Films that contain niobium and their calculated surface energy and mean nearest-neighbour distance

Using MACE with MACE-MPA-0, the surface energy and mean nearest-neighbour distance were calculated for 15 films that contain niobium, and the results are collected below.

| crystal | crystal structure | film | surface energy (J/m²) | mean nearest-neighbour distance (Å) |
|---|---|---|---|---|
| NbAlO4(010) | Cmmm | 9.9 Å | 0.419 | 1.9255 |
| LiNbO3(10-11) | R-3 | 17.3 Å | 0.667 | 1.9347 |
| MgTaNbO6(100) | P-42_1m | 7.1 Å | 0.880 | 1.9327 |
| HfNbO4(100) | P-42_1m | 7.2 Å | 0.895 | 1.9596 |
| TiNbO4(010) | Pnc2 | 9.3 Å | 0.944 | 1.9161 |
| NbO2(100) | C2/m | 18.4 Å | 1.032 | 1.9446 |
| NbGaO4(100) | Cmmm | 9.8 Å | 1.538 | 1.9319 |
| ScNbSiGe(010) | Pmc2_1 | 10.4 Å | 1.803 | 2.5825 |
| Nb3WSi8(010) | Immm | 4.1 Å | 1.921 | 2.5184 |
| Ta2NbN3(010) | Imm2 | 9.0 Å | 2.205 | 2.0171 |
| TiNb2CN2(10-10) | P-3m1 | 8.1 Å | 2.208 | 2.0610 |
| Nb6C5(110) | C2/m | 9.0 Å | 2.269 | 2.1022 |
| Nb2WCN2(11-20) | P3m1 | 8.8 Å | 2.271 | 2.1162 |
| NbWMo(010) | Fmm2 | 4.5 Å | 2.555 | 2.6092 |
| Nb4V2C3(110) | C2/m | 12.0 Å | 2.697 | 2.0909 |

The surface energy ranges from 0.419 J/m² for NbAlO4(010) to 2.697 J/m² for Nb4V2C3(110). In general, the surface energy is higher where the mean nearest-neighbour distance is larger, although the trend is not strict. ScNbSiGe(010) and Nb4V2C3(110) run against this tendency. The mean nearest-neighbour distance of ScNbSiGe(010) is larger (2.5825 Å against 2.0909 Å), yet its surface energy is lower (1.803 J/m² against 2.697 J/m²). For the 7 crystals that contain oxygen, the surface energy averages 0.911 J/m². The remaining crystals average 2.241 J/m².